The table below lists the effective electron mass, formation energy and band gap of 13 crystals of space group C2. All values were calculated with PBEsol in GPAW 26.7.0.

| crystal | electron mass (mₑ) | formation energy (eV/atom) | band gap (eV) |
|---|---|---|---|
| Zr2HfO6 | 0.634 | -3.1611 | 4.6 |
| SiSnS4 | 0.619 | -0.4117 | 1.6 |
| Si2SnS6 | 0.443 | -0.4818 | 1.4 |
| Al2B3N5 | 0.395 | -1.1443 | 3.2 |
| BeAg2SiS4 | 0.344 | -0.4812 | 1.1 |
| Ag6HS2Cl | 0.309 | -0.0522 | 0.9 |
| MgGa2Se2S2 | 0.210 | -0.8367 | 2.2 |
| MgZn4CdO6 | 0.145 | -1.5694 | 0.7 |
| GaAg2BSe2S2 | 0.143 | -0.3207 | 1.1 |
| Al3In2As5 | 0.066 | -0.3394 | 1.0 |
| AlGa3Ag4Se8 | 0.062 | -0.4487 | 0.4 |
| AlGa3Ag4Te4Se4 | 0.054 | -0.3353 | 0.4 |
| AlIn4As3P2 | 0.036 | -0.2649 | 0.4 |

Averaged over the 5 crystals that contain silver, the band gap comes to 0.8 eV, compared with 1.9 eV for the others. Broadly speaking, the band gap increases with the effective electron mass in this set, so that a larger effective electron mass generally means a larger band gap. The trend does not hold for Ag6HS2Cl and GaAg2BSe2S2. Although the effective electron mass of Ag6HS2Cl is larger (0.309 mₑ compared with 0.143 mₑ), its band gap of 0.9 eV is smaller than the 1.1 eV of GaAg2BSe2S2. Not every crystal in this list is known to be makeable. Calculations of this kind cannot decide that, and some of these crystals exist only on paper.